# Crystals that contain silver: density, formation energy, density of states near the Fermi level and mean nearest-neighbour distance

This table contains 13 crystals that contain silver. Their density, formation energy, density of states near the Fermi level and mean nearest-neighbour distance were not taken from experiment but calculated with r2SCAN+rVV10 in VASP.

```
crystal            structure  density (g/cm³)  formation energy (eV/atom)  DOS within 0.2 eV of the Fermi level (states/eV per atom)  mean nearest-neighbour distance (Å)
LaAgO3      cubic perovskite             7.38                     −1.8265                                                        0.2                               2.1919
AgRe2                   Fmmm            16.98                      0.4639                                                        0.6                               2.6176
Cu2Ag2TeSe              P4mm             8.17                     −0.0525                                                        0.1                               2.6731
Li2AlAg              Heusler             4.13                     −0.1038                                                        0.3                               2.6888
AgW2                    Fmmm            16.41                      0.4692                                                        0.6                               2.6965
NbAg                    Cmmm             9.66                      0.2652                                                        0.7                               2.7122
AlCuAg2                I-4m2             8.50                     −0.0235                                                        0.3                               2.7405
AgMo               CsCl type            10.40                      1.0411                                                        1.3                               2.7647
AgPt3             Cu3Au type            18.55                      0.0028                                                        0.8                               2.7993
AgMo3             Cu3Au type            10.50                      0.4397                                                        0.6                               2.8071
NbAg               CsCl type             9.44                      0.5598                                                        0.7                               2.8416
Ti3Ag             Cu3Au type             6.21                      0.1124                                                        1.7                               2.8760
AlAgSb2Te5              P3m1             6.50                     −0.1823                                                        0.2                               2.9242
```

The formation energy ranges from −1.8265 eV/atom for LaAgO3 to 1.0411 eV/atom for AgMo. The formation energy and the density of states near the Fermi level largely increase together: the higher the density of states near the Fermi level, the higher the formation energy in most cases. Against this tendency, the formation energy of AgPt3 (0.0028 eV/atom) is lower than that of AgRe2 (0.4639 eV/atom), even though the density of states near the Fermi level of AgPt3 (0.8 states/eV per atom) is higher than that of AgRe2 (0.6 states/eV per atom).